Computed outward shift of the neighbours, maximum shift of a host atom and maximum gap near the Fermi level for a set of point defects in crystals that contain indium

Calculated values of the outward shift of the neighbours, maximum shift of a host atom and maximum gap near the Fermi level are presented for 11 point defects in crystals that contain indium. The calculations were carried out with VASP at the PBE level.

```
crystal     crystal structure                                             defect  mean outward shift of neighbours (Å)  max. shift of a host atom (Å)  max. gap near the Fermi level (eV)
GaInP2                     Cm         Ga vacancy (site 1 of 3), cell of 35 atoms                                 -0.04                            0.2                                0.84
YAl2InN4                P-42m                        Y vacancy, cell of 31 atoms                                  0.09                            0.1                                0.51
Al5In2As6P                 Cm         As vacancy (site 2 of 6), cell of 27 atoms                                 -0.15                            0.9                                0.24
Al3InN4                  P3m1          N vacancy (site 1 of 4), cell of 31 atoms                                  0.01                            0.1                                1.39
GaIn3Sb4                P-43m                       Sb vacancy, cell of 31 atoms                                 -0.23                            0.6                                0.21
InNi2SbO6                  R3                Sb-on-In antisite, cell of 40 atoms                                  0.04                            0.0                                0.54
GaIn4P5                   R3m  Ga-on-In antisite (site 3 of 4), cell of 30 atoms                                 -0.14                            0.1                                0.37
AlIn3N4                    Pm          N vacancy (site 1 of 4), cell of 31 atoms                                  0.13                            0.4                                1.29
In2CuAgS4                 I-4         In vacancy (site 1 of 2), cell of 31 atoms                                 -0.10                            0.2                                0.37
YGa2InO6                   R3                 In-on-Y antisite, cell of 40 atoms                                 -0.04                            0.1                                1.94
Sc4InN5                  C2/m         Sc vacancy (site 1 of 2), cell of 29 atoms                                  0.16                            0.2                                1.12
```

In broad terms, the outward shift of the neighbours tends to be larger where the maximum gap near the Fermi level is larger. One exception is the In-on-Y antisite in YGa2InO6 relative to the Y vacancy in YAl2InN4. The maximum gap near the Fermi level is 1.94 eV for the In-on-Y antisite in YGa2InO6 and 0.51 eV for the Y vacancy in YAl2InN4, but the outward shift of the neighbours of the In-on-Y antisite in YGa2InO6, -0.04 Å, is smaller than the 0.09 Å of the Y vacancy in YAl2InN4. The tendency is broken too by the N vacancy in Al3InN4 relative to the Sc vacancy in Sc4InN5: despite the larger maximum gap near the Fermi level of the N vacancy in Al3InN4 (1.39 eV, against 1.12 eV for the Sc vacancy in Sc4InN5), the outward shift of the neighbours of the N vacancy in Al3InN4 (0.01 Å) is smaller than that of the Sc vacancy in Sc4InN5 (0.16 Å). The In-on-Y antisite in YGa2InO6 shows the largest maximum gap near the Fermi level of the set (1.94 eV). At the other end lies the Sb vacancy in GaIn3Sb4, with 0.21 eV.